Calculated distance to the site's neighbours and change in volume per atom (method SevenNet-0, code SevenNet 0.13.0) are tabulated for 16 point defects in crystals that contain germanium.

```json
[
  {"crystal": "SiGe9", "crystal structure": "R3m", "defect": "In-doped, cell of 40 atoms", "mean distance to neighbours (Å)": 2.6050, "change in volume (%)": 1.8},
  {"crystal": "SiGe5", "crystal structure": "P3m1", "defect": "As-doped, cell of 36 atoms", "mean distance to neighbours (Å)": 2.5314, "change in volume (%)": 0.7},
  {"crystal": "Ge", "crystal structure": "diamond", "defect": "6.25% P", "mean distance to neighbours (Å)": 2.4376, "change in volume (%)": -1.4},
  {"crystal": "GeC", "crystal structure": "zinc blende", "defect": "As-doped, cell of 32 atoms", "mean distance to neighbours (Å)": 2.3418, "change in volume (%)": 4.3},
  {"crystal": "Si5Ge2C3", "crystal structure": "R3m", "defect": "16.7% B", "mean distance to neighbours (Å)": 2.0199, "change in volume (%)": 2.7},
  {"crystal": "Si6GeC", "crystal structure": "P3m1", "defect": "Sb-doped, cell of 32 atoms", "mean distance to neighbours (Å)": 2.5511, "change in volume (%)": 1.1},
  {"crystal": "Si2GeN4", "crystal structure": "P2_1/m", "defect": "Ga-doped, cell of 28 atoms", "mean distance to neighbours (Å)": 1.8875, "change in volume (%)": 2.4},
  {"crystal": "SiGeSn2", "crystal structure": "R3m", "defect": "25% Sb", "mean distance to neighbours (Å)": 2.7374, "change in volume (%)": 4.7},
  {"crystal": "Si2Ge3Sn", "crystal structure": "P3m1", "defect": "Ta-doped, cell of 24 atoms", "mean distance to neighbours (Å)": 2.5011, "change in volume (%)": -1.9},
  {"crystal": "GeSn2Te2Se", "crystal structure": "P3m1", "defect": "In-doped, cell of 24 atoms", "mean distance to neighbours (Å)": 3.1885, "change in volume (%)": -0.5},
  {"crystal": "MoSiGe", "crystal structure": "I4mm", "defect": "Nb-doped, cell of 27 atoms", "mean distance to neighbours (Å)": 2.7080, "change in volume (%)": 1.1},
  {"crystal": "WMoSi3Ge", "crystal structure": "Cm", "defect": "25% As", "mean distance to neighbours (Å)": 2.6853, "change in volume (%)": 0.1},
  {"crystal": "Si6Ge7Sn", "crystal structure": "R3", "defect": "Bi-doped, cell of 42 atoms", "mean distance to neighbours (Å)": 2.7092, "change in volume (%)": 1.7},
  {"crystal": "Si9Ge", "crystal structure": "Imm2", "defect": "P-doped, cell of 30 atoms", "mean distance to neighbours (Å)": 2.3681, "change in volume (%)": -0.4},
  {"crystal": "NiPdGe2", "crystal structure": "P2_1/m", "defect": "12.5% Ga", "mean distance to neighbours (Å)": 2.6224, "change in volume (%)": -0.1},
  {"crystal": "Si3Ge3N8", "crystal structure": "R3", "defect": "Ga-doped, cell of 28 atoms", "mean distance to neighbours (Å)": 1.9455, "change in volume (%)": 2.4}
]
```

In the table, Ga-doped Si2GeN4 has the smallest distance to the site's neighbours, 1.8875 Å, and In-doped GeSn2Te2Se the largest, 3.1885 Å. In this set, knowing the change in volume per atom gives no useful indication of the distance to the site's neighbours. The 4 crystals that contain tin have a mean distance to the site's neighbours of 2.7841 Å. For the others, the mean is 2.3920 Å.